**Films with (110) faces: mean nearest-neighbour distance and surface energy from calculation**

All values of mean nearest-neighbour distance and surface energy in this table come from SevenNet-0 calculations performed with SevenNet on 9 films with (110) faces.

| crystal | crystal structure | film | mean nearest-neighbour distance (Å) | surface energy (J/m²) |
|---|---|---|---|---|
| Ru(110) | fcc | 6.7 Å | 2.4419 | 3.351 |
| AlFeCo2(110) | Heusler | 6.0 Å | 2.4276 | 2.391 |
| AlN(110) | zinc blende | 6.2 Å | 1.8381 | 2.166 |
| CrSi2(110) | I4/mmm | 6.5 Å | 2.4500 | 1.773 |
| ZrCoBi(110) | half-Heusler | 8.7 Å | 2.6033 | 1.072 |
| GaP(110) | zinc blende | 9.6 Å | 2.3539 | 0.691 |
| MgSnAs2(110) | I-42d | 10.8 Å | 2.6218 | 0.481 |
| BaTe(110) | rock salt | 14.8 Å | 3.4161 | 0.377 |
| InBi(110) | zinc blende | 12.1 Å | 2.9121 | 0.298 |

Across the table, the mean nearest-neighbour distance ranges from 1.8381 Å for AlN(110) to 3.4161 Å for BaTe(110). Crystals with a larger mean nearest-neighbour distance tend to have a lower surface energy.

One deviation concerns Ru(110) and AlN(110), where the mean nearest-neighbour distance is larger for Ru(110) (2.4419 Å, compared with 1.8381 Å for AlN(110)) but the surface energy of Ru(110) (3.351 J/m²) is higher than that of AlN(110) (2.166 J/m²). The crystals Ru(110) and CrSi2(110) have almost the same mean nearest-neighbour distance, 2.4419 Å and 2.4500 Å, but clearly different values of surface energy, 3.351 J/m² and 1.773 J/m².